# Crystals of two elements: calculated maximum zone-centre phonon frequency without LO shift, Poisson's ratio, Young's modulus and minimum optical phonon frequency

For 15 crystals of two elements, the maximum zone-centre phonon frequency without LO shift, Poisson's ratio, Young's modulus and minimum optical phonon frequency were calculated with r2SCAN, using the unnamed plane-wave code. The results are given in the following table.

```
crystal             max. phonon at Γ, no LO shift (cm⁻¹)  Poisson's ratio  Young's modulus (GPa)  min. optical phonon at Γ (cm⁻¹)
LaN (wurtzite)                                    387.65            0.391                     58                             94.3
ThPb3 (Cu3Au type)                                102.57            0.364                     52                             67.7
NiSi2 (fluorite)                                  334.10            0.338                    160                            318.2
Si3Ge (P2/m)                                      503.25            0.207                    160                             88.6
TaSi2 (P6_222)                                    409.58            0.184                    372                            110.4
Ge3C5 (P-43m)                                     852.92            0.163                    450                            232.1
CoPt7 (Fm-3m)                                     205.57            0.361                    214                             76.4
ReW3 (P4_2/mmc)                                   238.74            0.314                    367                             86.5
CdTe (R3m)                                        155.34            0.346                     37                             24.2
YGa3 (Cu3Au type)                                 210.81            0.257                    107                             81.1
ScN (P6_3/mmc)                                    520.40            0.309                    197                            261.6
TaW2 (I4/mmm)                                     213.23            0.305                    325                            162.1
ReO3 (ReO3 type)                                  709.33            0.276                    357                            358.9
SiGe (R-3m)                                       489.48            0.203                    151                             92.1
ZrO2 (P4_2/nmc)                                   647.10            0.334                    189                            102.9
```

The maximum zone-centre phonon frequency without LO shift and the minimum optical phonon frequency tended to rise together: where the maximum zone-centre phonon frequency without LO shift was higher, the minimum optical phonon frequency was usually higher as well. A comparison of Si3Ge and TaW2 gave a contrary result: Si3Ge had a higher maximum zone-centre phonon frequency without LO shift (503.25 cm⁻¹, against 213.23 cm⁻¹ for TaW2), but its minimum optical phonon frequency was lower (88.6 cm⁻¹, against 162.1 cm⁻¹). Among the crystals in the table, 3 contain germanium. Their mean maximum zone-centre phonon frequency without LO shift was 615.22 cm⁻¹, while that of the others was 344.54 cm⁻¹.